# Ionisation energy and band gap of films that contain zirconium

Below are the ionisation energy and band gap of 13 films that contain zirconium. They were calculated with r2SCAN. The program was the unnamed code.

| crystal | crystal structure | film | ionisation energy (eV) | band gap (eV) |
|---|---|---|---|---|
| Zr2Ge4SO11(10-11) | – | 12 Å, S at the surface | 6.705 | 2.934 |
| ZrSeO(001) | P2_13 | 11.6 Å | 4.737 | 1.844 |
| ZrCoBi(110) | half-Heusler | 11.0 Å | 4.044 | 0.248 |
| Zr2Ge4SeO11(10-11) | – | 12 Å, Se at the surface | 6.391 | 2.678 |
| ZrGeTe4(110) | Cmc2_1 | 3.9 Å | 5.247 | 1.487 |
| Zr2SeO3(010) | – | 10 Å, Se at the surface | 6.795 | 2.176 |
| Zr2SO3(010) | – | 10 Å, S at the surface | 7.247 | 2.567 |
| ZrHfO4(100) | P2_1 | 15.3 Å | 7.529 | 4.018 |
| ZrO2(010) | P2_1/c | 13.1 Å | 3.714 | 2.475 |
| ZrTiO4(110) | C2/m | 3.7 Å | 7.668 | 4.257 |
| ZrSO(100) | P4/nmm | 10.7 Å | 6.165 | 1.879 |
| Zr5Ti5Se2O18(100) | – | 10 Å, Se at the surface | 7.227 | 2.474 |
| Zr3HfO8(001) | Immm | 6.9 Å | 7.699 | 4.287 |

Among these crystals, the ionisation energy is highest for Zr3HfO8(001) (7.699 eV). It is lowest for ZrO2(010) (3.714 eV). As a rule, a higher ionisation energy goes with a larger band gap in this table.

ZrGeTe4(110) and ZrO2(010) go against this tendency. The ionisation energy of ZrGeTe4(110) is higher, at 5.247 eV against 3.714 eV. Yet its band gap is smaller, at 1.487 eV against 2.475 eV. Likewise, Zr5Ti5Se2O18(100) has a higher ionisation energy than Zr2Ge4SeO11(10-11), with 7.227 eV against 6.391 eV. Despite this, the band gap of Zr5Ti5Se2O18(100) is smaller than that of Zr2Ge4SeO11(10-11), with 2.474 eV against 2.678 eV.